Calculated mean nearest-neighbour distance and band gap are tabulated for 10 crystals of space group P4/mmm that contain oxygen. Calculations were done with r2SCAN+SOC in the unnamed code. No calculation was needed for the mean atomic mass, which follows directly from the formula.

<table>
<tr><th>crystal</th><th>mean nearest-neighbour distance (Å)</th><th>mean atomic mass (u)</th><th>band gap (eV)</th></tr>
<tr><td>BaHf2PbO6</td><td>2.25</td><td>79.8</td><td>3.14</td></tr>
<tr><td>Ba2HfPbO6</td><td>2.27</td><td>75.6</td><td>0.83</td></tr>
<tr><td>K2TaNbO6</td><td>2.16</td><td>44.8</td><td>1.98</td></tr>
<tr><td>Ba3ZnN2O</td><td>2.28</td><td>74.5</td><td>0.59</td></tr>
<tr><td>WTeO6</td><td>1.89</td><td>50.9</td><td>0.23</td></tr>
<tr><td>BaNaTa2O6</td><td>2.18</td><td>61.8</td><td>0.00</td></tr>
<tr><td>BaNaZr2O6</td><td>2.26</td><td>43.9</td><td>0.00</td></tr>
<tr><td>BaNaTi2O6</td><td>2.13</td><td>35.2</td><td>0.00</td></tr>
<tr><td>BaNaNb2O6</td><td>2.18</td><td>44.2</td><td>0.00</td></tr>
<tr><td>Ba2ZrTiO6</td><td>2.19</td><td>51.0</td><td>2.67</td></tr>
</table>

A higher mean atomic mass mostly goes with a larger band gap here. The trend is not followed by BaNaTa2O6 and K2TaNbO6. The mean atomic mass of BaNaTa2O6 is higher (61.8 u, against 44.8 u for K2TaNbO6), while the band gap of BaNaTa2O6, at 0.00 eV, is smaller than the 1.98 eV of K2TaNbO6. A close match in mean atomic mass is found for K2TaNbO6 and BaNaNb2O6, at 44.8 u and 44.2 u. In band gap they are clearly apart, at 1.98 eV and 0.00 eV.